# Summary of minimum direct gap and ionisation energy in films that contain gallium

For 6 films that contain gallium, we calculated the minimum direct gap and ionisation energy with vdW-DF2, using SIESTA, and collect the results here. Before these calculations, the crystal structures were relaxed with r2SCAN.

| crystal | crystal structure | film | minimum direct gap (eV) | ionisation energy (eV) |
|---|---|---|---|---|
| GaCuSe2(110) | I-42d | 3.9 Å | 2.09 | 5.729 |
| ScAl2GaO6(10-10) | P-3m1 | 8.2 Å | 2.42 | 6.468 |
| AlGa2As2P(010) | Imm2 | 4.0 Å | 1.75 | 5.413 |
| GaIn2SbAs2(100) | Imm2 | 6.5 Å | 0.78 | 4.976 |
| LiGaSe2(110) | I-42d | 6.2 Å | 2.33 | 5.931 |
| Al4GaSb5(100) | Imm2 | 4.4 Å | 1.55 | 5.043 |

The largest minimum direct gap in the table belongs to ScAl2GaO6(10-10) (2.42 eV), the smallest to GaIn2SbAs2(100) (0.78 eV). Sorted by minimum direct gap, the crystals fall in exactly the same order as sorted by ionisation energy.